### Results for crystals of four elements: mean nearest-neighbour distance and density

The table lists the mean nearest-neighbour distance and density of 9 crystals of four elements, calculated with PET-OMat-S in UPET. Mean atomic masses are taken from the formulas, not from the calculations.

| crystal | structure | mean nearest-neighbour distance (Å) | density (g/cm³) | mean atomic mass (u) |
|---|---|---|---|---|
| InBiTeS2 | Imm2 | 2.6430 | 4.410 | 103 |
| Al2In2As3P | Pmm2 | 2.4986 | 4.377 | 67 |
| AlIn3P2N2 | P3m1 | 2.2627 | 4.924 | 58 |
| Si4GeSn2C | Pm | 2.2196 | 4.206 | 54 |
| KLaRu2O6 | P4/mmm | 2.1197 | 6.359 | 48 |
| ScAlSeS2 | P2/m | 2.4582 | 3.182 | 43 |
| Co2Ni2Si7Ge | Fmm2 | 2.3192 | 5.263 | 42 |
| Ti2NbWO8 | Pm | 1.9925 | 6.005 | 42 |
| Si3Ge2SnN8 | Cm | 1.8895 | 5.537 | 33 |

No crystal in the table exceeds the mean nearest-neighbour distance of InBiTeS2, which is 2.6430 Å. None falls below that of Si3Ge2SnN8, which is 1.8895 Å. Where the mean atomic mass is higher, the mean nearest-neighbour distance is mostly larger too. An exception is KLaRu2O6. With a higher mean atomic mass than Co2Ni2Si7Ge (48 u and 42 u), it has the smaller mean nearest-neighbour distance (2.1197 Å and 2.3192 Å). The same holds for AlIn3P2N2 relative to ScAlSeS2. At 58 u, its mean atomic mass is higher than the 43 u of ScAlSeS2, yet its mean nearest-neighbour distance, 2.2627 Å, is smaller than the 2.4582 Å of ScAlSeS2.